Films that contain zirconium: density of states near the Fermi level and surface energy

Here are the density of states near the Fermi level and surface energy for 8 films that contain zirconium. All values were calculated with PBEsol, using Quantum ESPRESSO.

```
crystal,crystal structure,film,DOS within 0.2 eV of the Fermi level (states/eV per atom),surface energy (J/m²)
Zr3Hf2C2N3(010),Immm,9.1 Å,0.2,1.69
ZrHfSe4(11-20),R-3m,5.0 Å,0.2,0.03
Zr6CN5(010),Cmmm,20.6 Å,0.3,1.46
Zr2AlN3(001),I4/mmm,13.3 Å,0.4,1.82
ZrNbCN(110),P4/mmm,4.5 Å,0.4,1.72
ZrV2N3(10-10),P-3m1,10.5 Å,0.6,2.16
ZrNi4As2(001),P4_2/mnm,9.3 Å,0.8,1.88
Zr3Al(111),Cu3Au type,10.0 Å,1.5,1.90
```

Compare ZrNi4As2(001) and Zr3Al(111). Their surface energies are 1.88 J/m² and 1.90 J/m², nearly equal, but their densities of states near the Fermi level are 0.8 states/eV per atom and 1.5 states/eV per atom. Crystals with a higher surface energy mostly have a higher density of states near the Fermi level as well. Compare Zr3Hf2C2N3(010) and Zr6CN5(010): the surface energy is higher for Zr3Hf2C2N3(010) (1.69 J/m², against 1.46 J/m²), but the density of states near the Fermi level is lower (0.2 states/eV per atom, against 0.3 states/eV per atom). For the 5 crystals that contain nitrogen, the average density of states near the Fermi level is 0.4 states/eV per atom. For all the others it is 0.8 states/eV per atom.